For 7 point defects in crystals that contain silver we calculated the density of states near the Fermi level and substitution energy with PBE in VASP 6.6.1, and the table collects the results.

| crystal | crystal structure | defect | DOS within 0.4 eV of the Fermi level (states/eV per atom) | substitution energy (eV) |
|---|---|---|---|---|
| Al5CoAg2 | P-3m1 | Ge-doped, cell of 32 atoms | 0.438 | 0.376 |
| NaAgSn | P6_3/mmc | In-doped, cell of 36 atoms | 0.379 | 0.032 |
| MgAgSb | P4/nmm | Si-doped, cell of 24 atoms | 0.330 | 1.004 |
| NaAg2 | cubic Laves | In-doped, cell of 24 atoms | 0.314 | 0.363 |
| AlCu3Ag3Sn | Pm | Pd-doped, cell of 32 atoms | 0.295 | -0.880 |
| Ag6SnSb | Pmm2 | Al-doped, cell of 32 atoms | 0.279 | -0.051 |
| AlAg6Bi | Pmm2 | Mg-doped, cell of 32 atoms | 0.278 | -0.452 |

If you scan the substitution energy column, the top value belongs to Si-doped MgAgSb with 1.004 eV and the bottom value to Pd-doped AlCu3Ag3Sn with -0.880 eV. As a rough pattern, crystals with a higher substitution energy also tend to have a higher density of states near the Fermi level, though not every pair follows it. One pair that breaks the pattern is Si-doped MgAgSb and Ge-doped Al5CoAg2. The substitution energy of Si-doped MgAgSb is 1.004 eV and that of Ge-doped Al5CoAg2 is 0.376 eV, yet the density of states near the Fermi level of Si-doped MgAgSb, 0.330 states/eV per atom, is lower than the 0.438 states/eV per atom of Ge-doped Al5CoAg2. Averaged over the 3 crystals that contain aluminium, the substitution energy is -0.319 eV. Over the remaining crystals it is 0.337 eV.

These defect energies are for neutral defects, with atoms exchanged with the pure elements.